Calculated volume per atom, density and minimum direct gap of crystals of two elements

The table lists the volume per atom, density and minimum direct gap of 18 crystals of two elements, calculated with TM in VASP. Unlike the calculated columns, the mean atomic mass comes from the formula.

| crystal | structure | volume per atom (Å³) | density (g/cm³) | mean atomic mass (u) | minimum direct gap (eV) |
|---|---|---|---|---|---|
| MgF2 | rutile | 10.754 | 3.21 | 21 | 7.050 |
| Ag2Se | Pn-3m | 29.334 | 5.56 | 98 | 1.547 |
| GaN | wurtzite | 11.444 | 6.07 | 42 | 1.885 |
| GeS2 | I-42d | 22.858 | 3.31 | 46 | 2.950 |
| GeO2 | P3_121 | 13.135 | 4.41 | 35 | 3.561 |
| Al2O3 | R3m | 9.071 | 3.73 | 20 | 4.234 |
| BeO | wurtzite | 6.887 | 3.02 | 13 | 7.623 |
| BiO2 | C2/c | 14.132 | 9.44 | 80 | 1.334 |
| MgTe | wurtzite | 33.156 | 3.80 | 76 | 2.852 |
| BP | zinc blende | 11.468 | 3.03 | 21 | 3.496 |
| MgS | wurtzite | 22.352 | 2.09 | 28 | 3.693 |
| Na2Se | Pn-3m | 40.149 | 1.72 | 42 | 1.441 |
| GeO2 | Pbcn | 9.266 | 6.25 | 35 | 2.098 |
| ZnS | wurtzite | 19.439 | 4.16 | 49 | 2.381 |
| ZnTe | R3m | 27.840 | 5.76 | 96 | 1.642 |
| MgTe | NiAs type | 25.590 | 4.93 | 76 | 2.443 |
| AlP | P4_2/mnm | 21.180 | 2.27 | 29 | 1.889 |
| MgTe | rock salt | 25.585 | 4.93 | 76 | 2.514 |

The largest volume per atom in the table belongs to Na2Se (40.149 Å³), the smallest volume per atom to BeO (6.887 Å³). Crystals with a higher mean atomic mass tend to have a larger volume per atom as well. BiO2 runs against this trend: its mean atomic mass is higher than that of Na2Se (80 u against 42 u), yet its volume per atom is smaller (14.132 Å³ against 40.149 Å³). The same kind of exception is seen for GaN relative to MgS. The mean atomic mass of GaN is higher at 42 u versus 28 u, yet its volume per atom of 11.444 Å³ is smaller than the 22.352 Å³ found for MgS.